For 7 crystals that contain gallium I ran MACE-MPA-0 calculations in MACE. The table shows the resulting formation energy and maximum zone-centre phonon frequency without LO shift. The mean atomic mass isn't a calculated result. It follows directly from the formula.

```
crystal,structure,formation energy (eV/atom),"max. phonon at Γ, no LO shift (cm⁻¹)",mean atomic mass (u)
Al6GaInN8,C2/m,-0.82,756.1,28.7
CrGa4Fe2WGe4,I-42m,-0.02,233.2,76.4
LuGaO3,I4/mcm,-2.72,763.0,58.5
YGa4N5,C2/m,-0.35,596.3,43.8
GaB2P3,Imm2,-0.22,481.8,30.7
Ga2In5Sb7,R3m,-0.12,190.9,111.8
GaSb,P4/mmm,0.09,102.8,95.7
```

Of all the entries, GaSb comes out with the highest formation energy (0.09 eV/atom), while the lowest formation energy belongs to LuGaO3 (−2.72 eV/atom). Crystals with a higher maximum zone-centre phonon frequency without LO shift mostly have a lower formation energy, though not in every case. I'd point to CrGa4Fe2WGe4 and Ga2In5Sb7 as one exception. The maximum zone-centre phonon frequency without LO shift is 233.2 cm⁻¹ for CrGa4Fe2WGe4 and 190.9 cm⁻¹ for Ga2In5Sb7, while the formation energy is −0.02 eV/atom for CrGa4Fe2WGe4 and −0.12 eV/atom for Ga2In5Sb7, so the formation energy of CrGa4Fe2WGe4 is higher despite its higher maximum zone-centre phonon frequency without LO shift. Al6GaInN8 and LuGaO3 are a good example that a similar maximum zone-centre phonon frequency without LO shift doesn't mean a similar formation energy. The maximum zone-centre phonon frequency without LO shift values are 756.1 cm⁻¹ and 763.0 cm⁻¹, the formation energy values −0.82 eV/atom and −2.72 eV/atom.